Calculated mean nearest-neighbour distance, effective electron mass and minimum direct gap for crystals of space group P2/m

We used VASP with r2SCAN to calculate the mean nearest-neighbour distance, effective electron mass and minimum direct gap of 8 crystals of space group P2/m, and the table summarizes what came out.

\begin{tabular}{lrrr}
\hline
crystal & mean nearest-neighbour distance (Å) & electron mass (mₑ) & minimum direct gap (eV) \\
\hline
Ca4SnPbO8 & 2.193 & 0.45 & 2.6 \\
Si3SnO8 & 1.806 & 0.45 & 3.9 \\
Mg4HfSnO8 & 2.028 & 0.43 & 4.3 \\
ScInAg2S4 & 2.412 & 0.36 & 1.8 \\
SiGe3O8 & 1.835 & 0.31 & 3.1 \\
Sc2AlGa3N6 & 2.123 & 0.26 & 1.9 \\
Sc4S3O3 & 2.253 & 0.25 & 0.5 \\
Mg2ZnCd3O6 & 2.106 & 0.21 & 1.3 \\
\hline
\end{tabular}

Of all the crystals listed, ScInAg2S4 has the largest mean nearest-neighbour distance (2.412 Å) and Si3SnO8 the smallest (1.806 Å). As a rule, though not in every case, the crystals with a larger mean nearest-neighbour distance are those with a smaller minimum direct gap. Ca4SnPbO8 and Mg2ZnCd3O6 run against this tendency. Although the mean nearest-neighbour distance of Ca4SnPbO8 is larger, 2.193 Å as against 2.106 Å, its minimum direct gap (2.6 eV) is larger than that of Mg2ZnCd3O6 (1.3 eV).